Calculations with PBEsol in the unnamed code were carried out for 18 iron-doped crystals, and the resulting density of states near the Fermi level and change in volume per atom are tabulated below.

```
crystal	crystal structure	defect	DOS within 0.4 eV of the Fermi level (states/eV per atom)	change in volume (%)
WSi2	I4/mmm	Fe-doped, cell of 27 atoms	0.17	-1.1
PtSi	Pnma	Fe-doped, cell of 32 atoms	0.26	-1.6
CoPdO2	R-3m	Fe-doped, cell of 28 atoms	0.38	-0.5
Co2AuSn	Pmmm	Fe-doped, +1% biaxial strain in the (100) plane, cell of 32 atoms	1.06	0.2
GaCo	CsCl type	Fe-doped, cell of 32 atoms	0.57	0.0
Sb	R-3m	Fe-doped, cell of 32 atoms	0.45	-3.6
TiCo3	Cu3Au type	Fe-doped, cell of 32 atoms	1.34	0.2
ZrHfWMo3	R3m	Fe-doped, cell of 24 atoms	0.64	-1.4
HfCo2	cubic Laves	Fe-doped, cell of 24 atoms	1.24	0.8
TiCo2	cubic Laves	Fe-doped, cell of 24 atoms	1.39	0.1
Al3NiCuPt	R3m	Fe-doped, cell of 24 atoms	0.55	0.5
Mn2CoNi9	P4/mmm	Fe-doped, cell of 48 atoms	1.12	-0.1
MnAlCo2	Heusler	Fe-doped, cell of 32 atoms	0.62	0.0
Ni8Ge	I4/mmm	Fe-doped, cell of 27 atoms	1.32	0.4
MnCrAs	P4/nmm	Fe-doped, cell of 24 atoms	0.94	-0.2
InTe	rock salt	Fe-doped, cell of 32 atoms	0.46	-1.9
MnGa4	Im-3m	Fe-doped, cell of 30 atoms	0.37	-0.8
MnRu2Sb	Heusler	Fe-doped, cell of 32 atoms	0.60	0.0
```

At one end of the range lies Fe-doped TiCo2, whose density of states near the Fermi level of 1.39 states/eV per atom is the highest in the table. At the other end lies Fe-doped WSi2, with 0.17 states/eV per atom. A tendency can be seen in the table: where the change in volume per atom is larger, the density of states near the Fermi level is usually higher too. An exception to this is found in Fe-doped Al3NiCuPt and Fe-doped Mn2CoNi9. The change in volume per atom of Fe-doped Al3NiCuPt is larger (0.5 % against −0.1 %), yet its density of states near the Fermi level is lower, at 0.55 states/eV per atom compared with 1.12 states/eV per atom. A second departure from the trend is seen for Fe-doped WSi2 and Fe-doped Sb. Here the larger change in volume per atom is held by Fe-doped WSi2, at −1.1 % as opposed to −3.6 %, whereas its density of states near the Fermi level of 0.17 states/eV per atom is lower than the value of 0.45 states/eV per atom calculated for Fe-doped Sb. If the crystals that contain cobalt are taken separately, 8 in number, their mean density of states near the Fermi level is found to be 0.96 states/eV per atom, compared with 0.58 states/eV per atom for the remainder.